The table lists the band gap and mean nearest-neighbour distance of 17 crystals that contain cadmium, calculated with PBE in GPAW 26.7.0. The mean atomic mass requires no calculation beyond the formula.

| crystal | band gap (eV) | mean nearest-neighbour distance (Å) | mean atomic mass (u) |
|---|---|---|---|
| Cs2CdFeC6N6 (Fm-3m) | 4.1 | 1.626 | 36.9 |
| CdC6 (P6/mmm) | 0.0 | 1.830 | 26.4 |
| MgCdHF3 (Cmcm) | 4.1 | 1.920 | 32.5 |
| Ca2ZnCdO4 (P4/mmm) | 0.0 | 2.347 | 40.2 |
| MnCd2NiS4 (P3m1) | 0.0 | 2.388 | 58.3 |
| Zr2CdHgS6 (R32) | 0.9 | 2.518 | 68.8 |
| Mn3CdSe4 (P3m1) | 0.2 | 2.574 | 74.1 |
| NaLi5CdCl8 (Immm) | 4.2 | 2.616 | 30.2 |
| ZnCdSi (P-6m2) | 0.0 | 2.621 | 68.6 |
| Cs2Cd3SeN2 (P6/mmm) | 0.0 | 2.638 | 88.8 |
| CdCuAg (Cmcm) | 0.0 | 2.705 | 94.6 |
| ZnCd3Te4 (Cm) | 0.7 | 2.774 | 114.1 |
| LiCd2 (P6/mmm) | 0.0 | 2.897 | 77.3 |
| CdPbTeS (P4/mmm) | 0.0 | 2.927 | 119.8 |
| CdGe2Te3 (P-3m1) | 0.0 | 3.010 | 106.7 |
| CdSnTe2 (Cmmm) | 0.0 | 3.082 | 121.6 |
| BaCd (CsCl type) | 0.0 | 3.695 | 124.9 |

Cs2CdFeC6N6 sits at the bottom in mean nearest-neighbour distance with 1.626 Å. BaCd sits at the top with 3.695 Å. In most cases, the mean atomic mass is higher where the mean nearest-neighbour distance is larger. Compare NaLi5CdCl8 and Ca2ZnCdO4: mean nearest-neighbour distance 2.616 Å against 2.347 Å, mean atomic mass 30.2 u against 40.2 u. Despite the larger mean nearest-neighbour distance, NaLi5CdCl8 has the lower mean atomic mass. Mn3CdSe4 (2.574 Å) and NaLi5CdCl8 (2.616 Å) match in mean nearest-neighbour distance. Their mean atomic mass differs: 74.1 u for Mn3CdSe4, 30.2 u for NaLi5CdCl8. Band gaps from PBE are typically underestimated relative to measurement.